Below are 12 crystals of space group C2/m. Their longitudinal speed of sound, Poisson's ratio, shear modulus and transverse speed of sound come from PET-OMat-S calculations carried out in UPET.

| crystal | longitudinal speed of sound (km/s) | Poisson's ratio | shear modulus (GPa) | transverse speed of sound (km/s) |
|---|---|---|---|---|
| CaScGa8 | 3.9 | 0.36 | 17 | 1.8 |
| NiCuAg2Au4Sn4 | 3.0 | 0.39 | 18 | 1.3 |
| SrZrAl8 | 5.6 | 0.31 | 28 | 3.0 |
| Si4Sn | 6.3 | 0.25 | 45 | 3.7 |
| TaNb2P3 | 5.5 | 0.35 | 54 | 2.6 |
| TaCo5 | 5.2 | 0.30 | 89 | 2.8 |
| VCo4Mo | 6.0 | 0.31 | 90 | 3.2 |
| ZnFeB8 | 8.8 | 0.26 | 106 | 5.0 |
| W5Mo2 | 5.3 | 0.29 | 136 | 2.9 |
| W2MoSi4Ge2 | 6.4 | 0.20 | 143 | 3.9 |
| ZrTi2CrC4 | 8.6 | 0.24 | 146 | 5.1 |
| HfTa2NbC4 | 6.6 | 0.24 | 182 | 3.9 |

A higher Poisson's ratio tends to go with a lower shear modulus in this table. For VCo4Mo and Si4Sn, the Poisson's ratio is 0.31 and 0.25, and the shear modulus is 90 GPa and 45 GPa. Here the crystal with the higher Poisson's ratio has the higher shear modulus, against the tendency.